# Films with (11-20) faces that contain phosphorus, calculated ionisation energy and band gap

This table contains 7 films with (11-20) faces that contain phosphorus and their ionisation energy and band gap, each calculated with PBEsol in GPAW. The crystal structures had been relaxed beforehand with r2SCAN.

| crystal | crystal structure | film | ionisation energy (eV) | band gap (eV) |
|---|---|---|---|---|
| NaSnP(11-20) | P6_3mc | 9.8 Å | 3.8 | 0.2 |
| Sc2BiP(11-20) | P6_3/mmc | 3.8 Å | 5.4 | 0.6 |
| Al2SbP(11-20) | R3m | 12.4 Å | 4.9 | 0.6 |
| GaInSbP(11-20) | P3m1 | 8.4 Å | 4.8 | 1.0 |
| GaBP2(11-20) | R3m | 3.5 Å | 5.5 | 1.5 |
| AlP(11-20) | wurtzite | 15.4 Å | 5.6 | 1.8 |
| AlInAsP(11-20) | P3m1 | 4.1 Å | 5.6 | 2.0 |

Where the ionisation energy is higher, the band gap is usually larger as well. The tendency does not hold for Sc2BiP(11-20) and GaInSbP(11-20). Although Sc2BiP(11-20) has the higher ionisation energy, 5.4 eV compared with 4.8 eV, its band gap of 0.6 eV is smaller than the 1.0 eV of GaInSbP(11-20).